### Crystals that contain oxygen and their band gaps

The table lists 12 crystals that contain oxygen together with their band gaps, as calculated with PBEsol in VASP 6.6.1. All geometries come from an earlier relaxation with PBE. Unlike the other columns, the mean atomic mass comes straight from the formula rather than from the calculations.

```
crystal    structure  mean atomic mass (u)  band gap (eV)
YCd4SbO4      P4/mmm                  72.4           0.00
TiNbV2O8        C2/m                  30.9           0.00
BaSn2PbO6      I-42m                  67.8           1.16
LaV2AgO6      P4/mmm                  44.5           0.00
CsW3O9        P6/mmm                  63.7           0.00
ScInO3           R3c                  41.6           2.62
VWO5            Pmma                  45.0           0.00
Ba2ZrHfO6     P4/mmm                  64.0           3.17
ZrHfSi2O8      I-4m2                  37.8           4.61
Mg4Bi2O9       P-3c1                  43.9           1.10
SrHf2PbO6       Pmm2                  74.8           3.25
SrSnO3          Imma                  50.9           1.54
```

Averaged over the 3 crystals that contain hafnium, the band gap is 3.68 eV. The other crystals average 0.71 eV. We see no clear relation between the band gap and the mean atomic mass in this table.